Computed gap between filled and empty levels and maximum atomic spin moment for point defects in crystals that contain lead

Using VASP 6.6.1 at the HSE06 level, I obtained the gap between filled and empty levels and maximum atomic spin moment of 10 point defects in crystals that contain lead, as listed below. All structures were first relaxed with PBE, and I used them as they were.

```
crystal,crystal structure,defect,gap between filled and empty levels (eV),max. spin moment of an atom (μB)
EuPbTe2,R-3m,"Pb-on-Eu antisite, cell of 28 atoms",1.839,6.73
HfTiPb2O6,Pmm2,8.33% Cl,1.459,0.85
Ti2Pb4Sb2O13,Imm2,"Sb vacancy, cell of 41 atoms",0.392,0.62
ScNbPb2O6,Amm2,16.7% N,0.822,0.56
ScTaPb2O6,Amm2,"Ta-on-Pb antisite, cell of 30 atoms",0.472,0.24
SrTi2PbO6,P4mm,25% Bi,0.668,0.23
Li4PbSe2I2,P4/mmm,25% S,0.000,0.13
PbSe,rock salt,"Pb vacancy, cell of 31 atoms",0.000,0.10
BaAl4PbTe8,P422,"Al vacancy (site 1 of 2), cell of 27 atoms",0.066,0.08
Pb2TeS,R-3m,"C-doped, −1.5% biaxial strain in the (0001) plane, cell of 28 atoms",0.205,0.00
```

The maximum atomic spin moment ranges from 0.00 μB for C-doped Pb2TeS up to 6.73 μB for the Pb-on-Eu antisite in EuPbTe2. Crystals with a larger maximum atomic spin moment mostly have a larger gap between filled and empty levels as well.

One counterexample is Li4PbSe2I2 with 25% S compared with C-doped Pb2TeS. Its maximum atomic spin moment is larger (0.13 μB versus 0.00 μB), while its gap between filled and empty levels is smaller (0.000 eV versus 0.205 eV). Averaged over the 3 crystals that contain tellurium, the maximum atomic spin moment is 2.27 μB. The remaining crystals average 0.39 μB.